## Outward shift of the neighbours and maximum shift of a host atom for a set of point defects in crystals that contain oxygen

Using PBEsol in the unnamed plane-wave code, we obtain the outward shift of the neighbours and maximum shift of a host atom of 14 point defects in crystals that contain oxygen. The table below lists the results.

| crystal | crystal structure | defect | mean outward shift of neighbours (Å) | max. shift of a host atom (Å) |
|---|---|---|---|---|
| Zn3GaInO6 | R3m | O vacancy (site 2 of 6), cell of 32 atoms | −0.13 | 0.24 |
| InCu3O2 | R-3m | O vacancy, cell of 23 atoms | −0.04 | 1.13 |
| MgZnO2 | P3m1 | Zn vacancy (site 1 of 3), cell of 47 atoms | 0.09 | 0.11 |
| CdCu2SnO4 | P312 | Cu vacancy, cell of 23 atoms | 0.08 | 0.14 |
| TaFePb2O6 | Fm-3m | Fe-on-Ta antisite, cell of 40 atoms | −0.06 | 0.11 |
| HfTiO4 | C2/m | Hf vacancy, cell of 35 atoms | 0.26 | 1.37 |
| TiGeO4 | Cmmm | O vacancy (next to 1 Ge and 2 Ti), cell of 23 atoms | −0.15 | 0.69 |
| AlGa3O6 | Cm | Al vacancy, cell of 39 atoms | 0.24 | 0.46 |
| SrTiO3 | P6_3/mmc | O vacancy (6-fold site), cell of 29 atoms | 0.10 | 0.35 |
| Ca2GeO4 | P2_1/c | Ge-on-Ca antisite (site 2 of 2), cell of 28 atoms | 0.07 | 0.45 |
| Y2TaNbO8 | C2 | Y vacancy (site 2 of 2), cell of 23 atoms | 0.15 | 0.28 |
| SiO2 | P4_12_12 | O vacancy, cell of 23 atoms | −0.29 | 0.87 |
| K6MnO4 | P6_3mc | O vacancy (8-fold site), cell of 43 atoms | 0.19 | 0.23 |
| ZnCr2Se2O2 | Cm | Se vacancy (site 1 of 3), cell of 27 atoms | 0.20 | 0.77 |

We find no clear connection between the maximum shift of a host atom and the outward shift of the neighbours of these crystals.